## Volume per atom and density of elemental crystals

We calculated the volume per atom and density of 6 elemental crystals with PBE+D2, using VASP, and the results are collected in the following table.

| crystal | volume per atom (Å³) | density (g/cm³) |
|---|---|---|
| B (Pm-3m) | 6.53 | 2.7 |
| Sr (I4_1/amd) | 46.06 | 3.2 |
| Te (P4/nmm) | 34.43 | 6.2 |
| Te (R-3m) | 31.14 | 6.8 |
| Tm (bcc) | 31.70 | 8.8 |
| Lu (bcc) | 29.21 | 9.9 |

Of all entries, Sr shows the largest volume per atom, 46.06 Å³, and B the smallest, 6.53 Å³. The volume per atom and the density appear to be unrelated in this table. The density of a crystal is the mean atomic mass divided by the volume per atom. With the mass in u and the volume in Å³, multiplication by 1.6605 gives the density in g/cm³.